# Minimum direct gap and ionisation energy of films that contain magnesium

The table below gathers 10 films that contain magnesium and gives their minimum direct gap and ionisation energy, all calculated with PBE in GPAW. The crystal structures used here had previously been brought to equilibrium with PBEsol.

| crystal | crystal structure | film | minimum direct gap (eV) | ionisation energy (eV) |
|---|---|---|---|---|
| Mg3P2(11-20) | P-3m1 | 6.2 Å | 0.7 | 4.629 |
| Sr2MgH6(10-10) | P-3m1 | 4.7 Å | 1.2 | 2.454 |
| Mg2Pt3O8(0001) | R-3m | 4.8 Å | 1.6 | 4.498 |
| MgZn3O4(11-20) | P3m1 | 8.1 Å | 1.7 | 5.881 |
| MgCdSe2(110) | I-42d | 12.7 Å | 1.9 | 6.046 |
| Mg2HgSi3N6(110) | – | 10 Å, Hg at the surface | 2.4 | 5.568 |
| MgZnSe2(11-20) | – | 8 Å, Se at the surface | 2.5 | 6.078 |
| MgCdSeS(11-20) | P3m1 | 6.3 Å | 2.5 | 6.195 |
| Mg2OsH6(111) | Fm-3m | 15.3 Å | 3.3 | 5.161 |
| MgF2(110) | rutile | 9.8 Å | 6.0 | 8.747 |

Broadly speaking, a higher ionisation energy goes hand in hand with a larger minimum direct gap in this table. The trend does not always hold. MgCdSe2(110) has a higher ionisation energy than Mg2OsH6(111) (6.046 eV against 5.161 eV), yet its minimum direct gap is smaller: 1.9 eV compared with 3.3 eV. Mg3P2(11-20) has the smallest minimum direct gap in the table (0.7 eV), and MgF2(110) the largest (6.0 eV).